Calculated minimum direct gap and volume per atom for crystals that contain zirconium

For each of 11 crystals that contain zirconium, the minimum direct gap and volume per atom were calculated with MS2 in VASP and entered in the table below.

| crystal | minimum direct gap (eV) | volume per atom (Å³) |
|---|---|---|
| ZrHfO4 (P-4m2) | 4.7 | 11.07 |
| ZrHfO4 (I4_1/a) | 4.7 | 11.06 |
| ZrO2 (fluorite) | 4.1 | 10.96 |
| ZrO2 (P4_2/mnm) | 3.9 | 12.85 |
| BaZr2PbO6 (P4mm) | 3.6 | 14.62 |
| ZrSi2GeO8 (C2/m) | 3.4 | 9.43 |
| CaZr2PbO6 (I-42m) | 3.4 | 13.51 |
| PbZrO3 (cubic perovskite) | 2.4 | 14.24 |
| ZrPtSn (half-Heusler) | 1.7 | 21.24 |
| ZrPdSn (half-Heusler) | 1.1 | 21.08 |
| ZrC (zinc blende) | 0.6 | 16.33 |

On the whole, the volume per atom is smaller where the minimum direct gap is larger. An exception is ZrHfO4 (P-4m2): its minimum direct gap is larger than that of ZrSi2GeO8 (4.7 eV against 3.4 eV), yet its volume per atom is larger (11.07 Å³ against 9.43 Å³). The volume per atom ranges from 9.43 Å³ for ZrSi2GeO8 to 21.24 Å³ for ZrPtSn.